The table lists maximum atomic spin moment and gap between filled and empty levels for 13 point defects in crystals that contain oxygen, calculated with PBE in Quantum ESPRESSO 7.5.

\begin{tabular}{lrrrr}
\hline
crystal & crystal structure & defect & max. spin moment of an atom (μB) & gap between filled and empty levels (eV) \\
\hline
MnSO4 & Cmcm & S interstitial, cell of 37 atoms & 4.0 & 1.424 \\
HfZnFe2O6 & R3 & N-doped, cell of 40 atoms & 3.5 & 0.454 \\
BiFeO3 & R3c & Bi vacancy, cell of 29 atoms & 3.4 & 0.000 \\
SiGeO4 & P2\_1/c & Cr-doped, cell of 48 atoms & 1.7 & 0.136 \\
Ni3SO6 & R3 & Ni vacancy (site 1 of 3), cell of 39 atoms & 1.4 & 0.282 \\
Li3PO4 & Pmn2\_1 & P vacancy, cell of 31 atoms & 1.2 & 0.938 \\
NaSbO3 & Fd-3m & Sb vacancy, cell of 39 atoms & 0.7 & 0.256 \\
HfSnPb2O6 & Amm2 & 8.33\% N & 0.6 & 0.107 \\
Ba2ZrTiO6 & Fm-3m & 16.7\% N & 0.6 & 0.000 \\
AlGaO3 & C2/m & 16.7\% N & 0.5 & 0.000 \\
Li16Nb2N8O & R-3 & Li vacancy (next to 6 Li and 4 N), cell of 26 atoms & 0.2 & 0.000 \\
AlInO3 & R32 & 12.5\% Cd & 0.1 & 0.000 \\
YAlO3 & R-3c & Cd-doped, cell of 40 atoms & 0.1 & 0.000 \\
\hline
\end{tabular}

A larger maximum atomic spin moment generally goes with a larger gap between filled and empty levels here, though not in every case. Not every pair fits. Although the maximum atomic spin moment of the Bi vacancy in BiFeO3 is larger than that of the Sb vacancy in NaSbO3 (3.4 μB, 0.7 μB), its gap between filled and empty levels, 0.000 eV, is smaller than the 0.256 eV of the Sb vacancy in NaSbO3.